**Results for crystals of space group P6_3/mmc: volume per atom, elastic constant C11 and elastic constant C13**

The following table covers 11 crystals of space group P6_3/mmc. It shows their calculated volume per atom, elastic constant C11 and elastic constant C13, obtained with SevenNet-l3i5 in SevenNet.

```json
[
  {"crystal": "Li3Ag", "volume per atom (Å³)": 16.994, "C11 (GPa)": 35.41, "C13 (GPa)": 16.0},
  {"crystal": "GaCuS2", "volume per atom (Å³)": 19.884, "C11 (GPa)": 75.64, "C13 (GPa)": 46.5},
  {"crystal": "AlInS3", "volume per atom (Å³)": 21.225, "C11 (GPa)": 112.69, "C13 (GPa)": 50.5},
  {"crystal": "LiBiO2", "volume per atom (Å³)": 17.514, "C11 (GPa)": 119.41, "C13 (GPa)": 55.4},
  {"crystal": "MnPtGe", "volume per atom (Å³)": 15.280, "C11 (GPa)": 173.22, "C13 (GPa)": 78.8},
  {"crystal": "Mg4Ga2O7", "volume per atom (Å³)": 11.582, "C11 (GPa)": 201.13, "C13 (GPa)": 83.2},
  {"crystal": "Pd2Si", "volume per atom (Å³)": 14.545, "C11 (GPa)": 213.88, "C13 (GPa)": 131.8},
  {"crystal": "Ta2Al3Rh", "volume per atom (Å³)": 15.568, "C11 (GPa)": 239.98, "C13 (GPa)": 118.9},
  {"crystal": "NiPdGe", "volume per atom (Å³)": 13.628, "C11 (GPa)": 248.32, "C13 (GPa)": 119.3},
  {"crystal": "Ta2Al3Ni", "volume per atom (Å³)": 14.777, "C11 (GPa)": 248.85, "C13 (GPa)": 98.1},
  {"crystal": "GaWN2", "volume per atom (Å³)": 10.658, "C11 (GPa)": 558.30, "C13 (GPa)": 378.9}
]
```

Of all the crystals here, GaWN2 has the highest elastic constant C11, with 558.30 GPa. The lowest elastic constant C11 is found for Li3Ag, with 35.41 GPa. Most crystals with a higher elastic constant C13 also have a higher elastic constant C11. This is a tendency, not a strict rule. Not every pair fits. Compare Pd2Si (elastic constant C13 131.8 GPa, elastic constant C11 213.88 GPa) with Ta2Al3Ni (elastic constant C13 98.1 GPa, elastic constant C11 248.85 GPa). The elastic constant C13 is higher for Pd2Si, and yet the elastic constant C11 is lower.